## Crystals that contain carbon: bulk modulus and elastic constant C13

We calculated bulk modulus and elastic constant C13 for 12 crystals that contain carbon. The runs used r2SCAN in the unnamed code. Results are in the table. Mean atomic mass comes from the chemical formula, not from the calculations.

```
crystal    structure  bulk modulus (GPa)  mean atomic mass (u)  C13 (GPa)
HfTiC2      I4_1/amd               248.5                  62.6        120
Hf3AlC2     P6_3/mmc               164.0                  97.7         75
Hf2NbCN2        P3m1               272.5                  81.7        173
Ti3AlC2     P6_3/mmc               168.5                  32.4         71
HfNbC2      I4_1/amd               279.6                  73.9        117
Ta3NbC4       I4/mmm               333.2                  85.5        130
HfTa2SiC4       P3m1               191.1                  77.1        142
NbW2C3         P-6m2               355.5                  82.8        156
GeSn2C         P-4m2                80.2                  80.5         56
AlCuC2O6         R-3               110.5                  21.1         59
MgTiCo6C2     P4/mmm               236.1                  45.0        144
HfTi2C2N        I4mm               260.2                  52.0        119
```

Sorting by bulk modulus roughly sorts by elastic constant C13 too. A higher bulk modulus mostly means a higher elastic constant C13. Compare HfNbC2 and HfTa2SiC4. Bulk modulus: 279.6 GPa and 191.1 GPa. Elastic constant C13: 117 GPa and 142 GPa. So HfNbC2 has the higher bulk modulus but the lower elastic constant C13. Grouped by whether they contain aluminium: mean elastic constant C13 is 68 GPa for the 3 that do and 129 GPa for those that do not. Hf2NbCN2 has the highest elastic constant C13 in the table, at 173 GPa. GeSn2C has the lowest, at 56 GPa.